### Table of calculated mean nearest-neighbour distance and ionisation energy: sheets that contain gallium

For 14 sheets that contain gallium, the mean nearest-neighbour distance and ionisation energy were calculated with PBE+D3(BJ) using VASP, and the results are given in the table.

| crystal | form | mean nearest-neighbour distance (Å) | ionisation energy (eV) |
|---|---|---|---|
| GaSbTeSe2 | 2 layers | 2.7633 | 5.00 |
| GaTe | parallel, Te over Te | 2.5610 | 5.04 |
| GaCuBr4 | single layer | 2.5637 | 5.11 |
| GaSe | 3 layers | 2.4610 | 5.28 |
| GaInSe2 | 3 layers | 2.5721 | 5.35 |
| GaInTeSe | single layer | 2.6389 | 5.46 |
| GaIn3Se4 | 2 layers | 2.5879 | 5.57 |
| Ta2GaBiSe8 | single layer | 2.5412 | 5.61 |
| GaInS2 | 4 layers | 2.4424 | 5.72 |
| GaIn2Se3 | single layer | 2.5809 | 5.91 |
| Ga2SeS | single layer | 2.4106 | 6.03 |
| GaIn2Se2S | single layer | 2.5320 | 6.04 |
| GaTeCl | 2 layers | 2.3507 | 6.46 |
| LiGaCl4 | 2 layers | 2.3823 | 7.74 |

The highest ionisation energy in the table is found for LiGaCl4 (7.74 eV), and the lowest ionisation energy for GaSbTeSe2 (5.00 eV). An inverse relation between mean nearest-neighbour distance and ionisation energy is seen: the crystals with a larger mean nearest-neighbour distance mostly show a lower ionisation energy. One deviation is seen for GaIn2Se3 compared with GaSe: the mean nearest-neighbour distance is larger for GaIn2Se3 (2.5809 Å) than for GaSe (2.4610 Å), whereas the ionisation energy of GaIn2Se3 (5.91 eV) is higher than that of GaSe (5.28 eV).